### Volume per atom, formation energy and density for a set of crystals of four elements

The volume per atom, formation energy and density given here for 12 crystals of four elements are calculated values (PBE, VASP 6.6.1). Values of the mean atomic mass were obtained from the formula, not from the calculations.

| crystal | structure | volume per atom (Å³) | mean atomic mass (u) | formation energy (eV/atom) | density (g/cm³) |
|---|---|---|---|---|---|
| Fe4NiPd3B8 | Cm | 8.8 | 43 | -0.2080 | 8.082 |
| NaLi2Rh3O6 | C2/m | 10.2 | 37 | -1.2039 | 5.967 |
| NaAgPdH4 | P4_2/mmc | 11.8 | 34 | -0.0188 | 4.870 |
| LiZr2AsO6 | P4/mmm | 13.8 | 36 | -2.1031 | 4.343 |
| YScBi2O6 | P3m1 | 14.2 | 65 | -2.2488 | 7.575 |
| SrCu4TeC | R3m | 17.1 | 69 | 0.1726 | 6.659 |
| Cu2GeSbP | P4mm | 19.9 | 70 | 0.1275 | 5.884 |
| Pd2AsPBr2 | P2_1 | 22.9 | 80 | -0.1905 | 5.783 |
| GaInTeSe | P2/m | 26.5 | 98 | -0.2952 | 6.116 |
| Cd8TeSe3S4 | P3m1 | 28.7 | 87 | -0.5881 | 5.042 |
| Sr3CaHg2Sn2 | P-4m2 | 32.1 | 118 | -0.6573 | 6.090 |
| CsK3Hg4Sb4 | P2/m | 38.0 | 128 | -0.3719 | 5.605 |

Among the listed crystals, the formation energy is highest for SrCu4TeC (0.1726 eV/atom) and lowest for YScBi2O6 (-2.2488 eV/atom). In this set of crystals, the formation energy does not follow the density in any clear way.